### Arsenic-doped crystals that contain phosphorus: gap between filled and empty levels and substitution energy

This table brings together 7 arsenic-doped crystals that contain phosphorus and reports their gap between filled and empty levels and substitution energy, which we compute with PBE in VASP.

| crystal | crystal structure | defect | gap between filled and empty levels (eV) | substitution energy (eV) |
|---|---|---|---|---|
| P | – | As-doped, sheet, cell of 32 atoms | 0.95 | 0.13 |
| AlGa2In2P5 | I-4m2 | As-doped, cell of 50 atoms | 0.99 | 0.14 |
| Al2SbP | Ima2 | As-doped, cell of 32 atoms | 0.31 | 0.14 |
| GaP | zinc blende | As-doped, cell of 32 atoms | 1.48 | 0.20 |
| AlP | zinc blende | As-doped, cell of 54 atoms | 1.61 | 0.34 |
| InTlP2S7 | C2 | As-doped, cell of 33 atoms | 1.76 | 1.07 |
| Ba3Zn3P2TeO14 | P321 | As-doped, cell of 46 atoms | 2.72 | 4.01 |

At the top of the range in gap between filled and empty levels stands As-doped Ba3Zn3P2TeO14 with 2.72 eV. At the bottom stands As-doped Al2SbP with 0.31 eV. The substitution energy and the gap between filled and empty levels mostly rise together in this table. One exception involves As-doped Al2SbP and As-doped P. Although As-doped Al2SbP has the higher substitution energy, with 0.14 eV against 0.13 eV, its gap between filled and empty levels of 0.31 eV is smaller than that of As-doped P, 0.95 eV.